Calculated density and volume per atom for crystals that contain copper

What follows are calculated density and volume per atom for 6 crystals that contain copper. I did the calculations in the unnamed code at the PBEsol+SOC level. The column with the mean atomic mass is taken from the formula, not from the calculations.

| crystal | structure | density (g/cm³) | mean atomic mass (u) | volume per atom (Å³) |
|---|---|---|---|---|
| Cu2O | Pn-3m | 6.3 | 47.7 | 12.5 |
| CuSbS2 | R-3m | 5.7 | 62.4 | 18.1 |
| Cu2HgGeS4 | I-42m | 5.7 | 66.1 | 19.4 |
| CuSbSe2 | R-3m | 6.9 | 85.8 | 20.5 |
| MgCuBi | half-Heusler | 7.7 | 98.9 | 21.3 |
| CuSbTe2 | R-3m | 7.4 | 110.1 | 24.6 |

Every crystal holds the same place in the list whether I sort by volume per atom or by mean atomic mass. The 3 crystals that contain antimony have a mean volume per atom of 21.1 Å³. For the others it is 17.7 Å³. The series CuSbS2 18.1 Å³, CuSbSe2 20.5 Å³, CuSbTe2 24.6 Å³ shows the volume per atom growing steadily as the element moves down the group.